### Crystals of space group R3m that contain arsenic compared by band gaps

The table below lists the band gaps of 10 crystals of space group R3m that contain arsenic, as calculated with HSE06 in VASP. Relaxation of the crystal structures was carried out in advance with PBEsol. It should be kept in mind that the mean atomic mass is determined by the formula, not by the calculations.

| crystal | band gap (eV) | mean atomic mass (u) |
|---|---|---|
| HgBiAs | 0.0 | 161 |
| Al5As4N | 0.5 | 45 |
| Cd2AsI | 0.5 | 107 |
| LaFeAs2O6 | 3.3 | 44 |
| GaInAsP | 0.7 | 73 |
| HgSbAs | 0.0 | 132 |
| Mg2AsI | 1.5 | 63 |
| GaBAs2 | 0.9 | 58 |
| Ge6BiAs | 0.0 | 90 |
| GaTlAsP | 0.3 | 95 |

The table shows a broad inverse tendency: where the band gap is larger, the mean atomic mass is usually lower. One departure concerns Cd2AsI and Ge6BiAs. With a band gap of 0.5 eV, Cd2AsI exceeds Ge6BiAs (0.0 eV), while its mean atomic mass, at 107 u, is higher than that of Ge6BiAs, at 90 u. The comparison of Mg2AsI with Al5As4N likewise departs from the trend. Here Mg2AsI exhibits the larger band gap (1.5 eV versus 0.5 eV), yet its mean atomic mass of 63 u is higher than the 45 u found for Al5As4N.